Work function and density of states near the Fermi level for a set of films with (101) faces

Using the unnamed code at the r2SCAN level, we obtained the work function and density of states near the Fermi level of 17 films with (101) faces, as listed below.

| crystal | crystal structure | film | work function (eV) | DOS within 0.2 eV of the Fermi level (states/eV per atom) |
|---|---|---|---|---|
| Th3Si2(101) | P4/mbm | 5.4 Å | 3.107 | 1.095 |
| NiPdSn4(101) | P4/mmm | 11.0 Å | 4.363 | 0.476 |
| Zr2Al(101) | I4/mcm | 12.7 Å | 3.623 | 1.038 |
| Sc3AlCu2(101) | P4/mmm | 12.3 Å | 3.581 | 0.715 |
| VO2(101) | rutile | 9.5 Å | 5.137 | 0.271 |
| CrAl(101) | P4/nmm | 10.6 Å | 3.845 | 0.578 |
| Th2Ag(101) | – | 9 Å, Ag at the surface | 3.286 | 1.222 |
| Ti4AlRu5(101) | P4/mmm | 11.9 Å | 3.544 | 0.353 |
| Ta2Si(101) | – | 10 Å, Si at the surface | 3.958 | 0.739 |
| Ta3V13Pt2(101) | – | 11 Å, Ta at the surface | 3.826 | 0.930 |
| Nb8Ru(101) | – | 9 Å, Nb at the surface | 3.655 | 0.939 |
| Ti2N(101) | rutile | 10.2 Å | 3.032 | 0.890 |
| Th4ZnCu(101) | – | 9 Å, Zn at the surface | 3.290 | 1.258 |
| V8Pt(101) | – | 11 Å, V at the surface | 3.767 | 1.022 |
| Hf13Ti2Si10(101) | – | 8 Å, Ti at the surface | 3.896 | 0.781 |
| CoSn2(101) | – | 8 Å, Sn at the surface | 4.366 | 0.628 |
| W2B(101) | I4/mcm | 3.6 Å | 3.998 | 0.629 |

- At 1.258 states/eV per atom, the density of states near the Fermi level of Th4ZnCu(101) is the highest in the table. That of VO2(101), 0.271 states/eV per atom, is the lowest.
- With few exceptions, the density of states near the Fermi level is lower where the work function is larger.
- One departure from this trend involves Hf13Ti2Si10(101) and Ti4AlRu5(101): although the work function of Hf13Ti2Si10(101) is larger (3.896 eV versus 3.544 eV), its density of states near the Fermi level, 0.781 states/eV per atom, is higher than that of Ti4AlRu5(101), 0.353 states/eV per atom.
- A mean density of states near the Fermi level of 1.192 states/eV per atom is found for the 3 crystals that contain thorium, and one of 0.714 states/eV per atom for all others.